Computed shear modulus, mean nearest-neighbour distance, bulk modulus and density of selected crystals that contain niobium

This table gives the shear modulus, mean nearest-neighbour distance, bulk modulus and density of 11 crystals that contain niobium, as obtained from vdW-DF-cx calculations carried out in SIESTA 5.4.2.

```
crystal,structure,shear modulus (GPa),mean nearest-neighbour distance (Å),bulk modulus (GPa),density (g/cm³)
LiNbCl6,R-3,14.48,2.39,21,2.855
NbS2,CdI2 type,40.73,2.48,52,4.707
CsNbSe3,cubic perovskite,37.77,2.78,68,5.648
LiNbO3,R3c,60.30,1.93,116,4.590
BaSrNb2O6,Fm-3m,97.19,2.20,186,6.268
BaNb2PbO6,Fm-3m,73.73,2.21,188,7.678
BaCaNb2O6,Fm-3m,91.01,2.19,188,5.749
TaNb,CsCl type,49.05,2.84,198,12.828
NbMo2,Fmmm,105.12,2.71,249,9.780
NbRh3,Cu3Au type,163.62,2.73,282,11.601
NbIr3,Cu3Au type,222.31,2.75,351,18.871
```

The shear modulus ranges from 14.48 GPa for LiNbCl6 to 222.31 GPa for NbIr3. In most cases, a higher bulk modulus goes together with a higher shear modulus. The trend does not hold for TaNb and BaSrNb2O6. Although TaNb has the higher bulk modulus of the two (198 GPa against 186 GPa), its shear modulus is lower than that of BaSrNb2O6 (49.05 GPa against 97.19 GPa). The calculations do not establish that every crystal listed can be made, and some of them exist only on paper.